For 13 crystals that contain selenium, the table gives the mean nearest-neighbour distance and density that rev-vdW-DF2 calculations in VASP yield. The mean atomic mass in the table follows from the formula rather than from the calculations.

```
crystal     structure  mean nearest-neighbour distance (Å)  density (g/cm³)  mean atomic mass (u)
Mo4Te7Se         P3m1                                 2.70             7.60                113.00
Pt2Se3S            Pm                                 2.48             9.13                109.86
Nb4Te5Se3        P3m1                                 2.71             6.88                103.88
ZrPtSe4        P2_1/m                                 2.58             7.07                100.36
Sn4TeSe2S          Pm                                 2.76             5.83                 99.06
In4SeS           P3m1                                 2.88             5.97                 95.05
In3GeSbSe7       P3m1                                 2.76             5.95                 90.97
TiPtMoSe6          R3                                 2.55             6.94                 90.30
GaInSe2         P-6m2                                 2.57             5.18                 85.62
TiMo3Se8        P-6m2                                 2.55             6.44                 80.62
Sn5Se6S4        P-3m1                                 2.68             5.31                 79.71
VGe2SbSe5        P3m1                                 2.70             5.72                 79.20
NbSn3SeS7        P3m1                                 2.58             4.61                 62.70
```

The lowest density belongs to NbSn3SeS7 (4.61 g/cm³), the highest density to Pt2Se3S (9.13 g/cm³). As a rule, the mean atomic mass is higher where the density is higher. TiPtMoSe6 runs against this tendency: its density is higher than that of Sn4TeSe2S (6.94 g/cm³ against 5.83 g/cm³), yet its mean atomic mass is lower (90.30 u against 99.06 u). Although the atoms of Sn4TeSe2S are heavier, it is the less dense of the two, because they take up more room: 28.23 Å³ per atom against 21.62 Å³ for TiPtMoSe6. Compare TiMo3Se8 with In3GeSbSe7 as well. Here the higher density belongs to TiMo3Se8 (6.44 g/cm³, while In3GeSbSe7 has 5.95 g/cm³), and still TiMo3Se8 shows a lower mean atomic mass, namely 80.62 u against 90.97 u. In3GeSbSe7 has heavier atoms than TiMo3Se8, yet it has the lower density. The reason lies in the volume per atom, which is 25.38 Å³ for In3GeSbSe7 and 20.79 Å³ for TiMo3Se8. Splitting the table, we find a mean density of 7.71 g/cm³ for the 3 crystals that contain platinum and of 5.95 g/cm³ for all others.